Band gaps of crystals of space group Cmc2_1

For 9 crystals of space group Cmc2_1 I computed the band gaps with PBE in SIESTA 5.4.2, and the results are collected in the table below. These calculations start from structures that had already been relaxed with PBEsol. The mean atomic mass does not depend on the calculations at all, as it is fixed by the formula.

```
crystal      band gap (eV)  mean atomic mass (u)
In3P2N                0.42                  70.1
GaIn2N3               0.44                  56.9
B3P2N                 1.74                  18.1
BaCuF4                0.00                  46.1
In3Sb2As              0.00                 110.5
Na2S3                 1.17                  28.4
Ga3P2N                1.61                  47.5
Zr2TaCo2Si3           0.00                  70.7
Al3P2N                1.91                  26.2
```

In the sequence B3P2N 1.74 eV, Al3P2N 1.91 eV, Ga3P2N 1.61 eV, In3P2N 0.42 eV, the band gap changes direction along the way rather than moving one way throughout. Crystals with a higher mean atomic mass tend to have a smaller band gap, though the trend is not strict.

The trend breaks for In3P2N relative to BaCuF4, where a higher mean atomic mass (70.1 u rather than 46.1 u) comes with a band gap that is larger, namely 0.42 eV rather than 0.00 eV. Taking only the 4 crystals that contain phosphorus, the average band gap is 1.42 eV, compared with 0.32 eV for those that do not.